Calculations with PBEsol in the unnamed plane-wave code give the mean nearest-neighbour distance, band gap, lattice parameter c and effective electron mass of the 7 crystals of space group Pmm2 that contain chlorine listed below.

```
crystal         mean nearest-neighbour distance (Å)  band gap (eV)   c (Å)  electron mass (mₑ)
NaLiAg2Cl4                                   2.6698           1.90   7.639                0.36
Cs2Cd2Br3Cl3                                 2.8539           1.03   7.562                0.19
Cs2Ca2Br3Cl3                                 2.9380           4.64   7.779                0.35
Rb2Pb2IBr2Cl3                                3.0166           1.60  11.579                0.23
CsRbPb2IBr2Cl3                               3.0381           1.56  11.576                0.24
Cs2Pb2IBr2Cl3                                3.0603           1.52  11.589                0.26
Cs2Ba2Br3Cl3                                 3.1301           4.20   8.522                0.43
```

Of all entries, Cs2Ba2Br3Cl3 shows the largest effective electron mass and Cs2Cd2Br3Cl3 the smallest effective electron mass. In general, the band gap is larger where the effective electron mass is larger, though not in every case. Compare Cs2Pb2IBr2Cl3 with Rb2Pb2IBr2Cl3: a larger effective electron mass for Cs2Pb2IBr2Cl3 (0.26 mₑ against 0.23 mₑ) comes with a smaller band gap (1.52 eV against 1.60 eV). A mean effective electron mass of 0.24 mₑ holds for the 3 crystals that contain lead, against 0.33 mₑ for the rest.

Band gaps calculated with PBEsol are usually smaller than measured ones.